We consider 12 crystals of space group I-42d that contain fluorine. Their lattice parameter c, maximum atomic spin moment and formation energy were calculated with VASP at the PBE+U level and are listed below. The column with the mean atomic mass requires no calculation, since it is determined by the formula alone.

| crystal | c (Å) | max. spin moment of an atom (μB) | formation energy (eV/atom) | mean atomic mass (u) |
|---|---|---|---|---|
| MnCr2F12 | 15.75 | 4.6 | -2.469 | 26 |
| MnIr2F12 | 16.30 | 4.7 | -2.062 | 44 |
| MnBi2F12 | 16.77 | 4.7 | -2.359 | 47 |
| FeSb2F12 | 16.16 | 3.8 | -2.641 | 35 |
| FeAs2F12 | 15.45 | 3.8 | -2.467 | 29 |
| V2CdF12 | 15.98 | 0.0 | -2.773 | 29 |
| MnP2F12 | 15.08 | 4.7 | -2.933 | 23 |
| NiSb2F12 | 16.38 | 1.9 | -2.556 | 35 |
| FeP2F12 | 14.86 | 3.8 | -2.839 | 23 |
| MnAs2F12 | 15.64 | 4.7 | -2.562 | 29 |
| NiP2F12 | 15.13 | 1.9 | -2.752 | 23 |
| MgV2F12 | 15.85 | 0.0 | -3.012 | 24 |

The lattice parameter c ranges from 14.86 Å for FeP2F12 to 16.77 Å for MnBi2F12. A tendency can be seen in the table: a higher mean atomic mass mostly comes with a larger lattice parameter c. An exception is FeAs2F12. Its mean atomic mass of 29 u exceeds the 24 u of MgV2F12, but its lattice parameter c, 15.45 Å, is smaller than that of MgV2F12, 15.85 Å. Separating the 3 crystals that contain phosphorus from the others gives mean lattice parameters c of 15.02 Å and 16.03 Å, respectively.